### Crystals that contain cadmium compared by heat capacity at 300 K, elastic constant C44, linear thermal expansion coefficient at 300 K and minimum optical phonon frequency

The heat capacity at 300 K, elastic constant C44, linear thermal expansion coefficient at 300 K and minimum optical phonon frequency of 12 crystals that contain cadmium were calculated with PET-OMAD-S, using UPET, and are collected in the table.

```
crystal	structure	isobaric heat capacity at 300 K (J/(K·mol of atoms))	C44 (GPa)	linear thermal expansion at 300 K (×10⁻⁶/K)	min. optical phonon at Γ (cm⁻¹)
Hf2Cd	I4/mmm	26	59.9	25.0	86
CdAu3	Cu3Au type	26	21.3	17.1	71
ZnCd2HgTe4	P-4m2	24	21.7	5.0	23
Ga2CdTe4	I-4	24	26.1	9.7	51
CdSe	wurtzite	24	12.4	4.1	32
CdAs2	I4_122	24	29.8	6.8	46
CdSnAs2	I-42d	24	33.0	5.7	48
LiCd	Fd-3m	24	35.7	26.5	120
LiMgCdPd	F-43m	24	48.6	19.1	135
MgCd2TeS2	P3m1	23	12.6	5.0	34
CdPdF6	R-3	21	29.7	11.5	114
Zn2CdO3	I-4m2	21	39.5	3.2	73
```

The linear thermal expansion coefficient at 300 K and the minimum optical phonon frequency tend to rise together. Compare CdAs2 with Zn2CdO3: the linear thermal expansion coefficient at 300 K is 6.8 ×10⁻⁶/K and 3.2 ×10⁻⁶/K respectively, so CdAs2 has the larger linear thermal expansion coefficient at 300 K, yet its minimum optical phonon frequency is lower (46 cm⁻¹ against 73 cm⁻¹).

Splitting the table, the 3 crystals that contain tellurium average 36 cm⁻¹ in minimum optical phonon frequency, while the others average 81 cm⁻¹. LiMgCdPd has the highest minimum optical phonon frequency in the table (135 cm⁻¹) and ZnCd2HgTe4 the lowest (23 cm⁻¹).

Calculations of this sort leave open whether all these crystals can be made. Some have so far existed only on paper.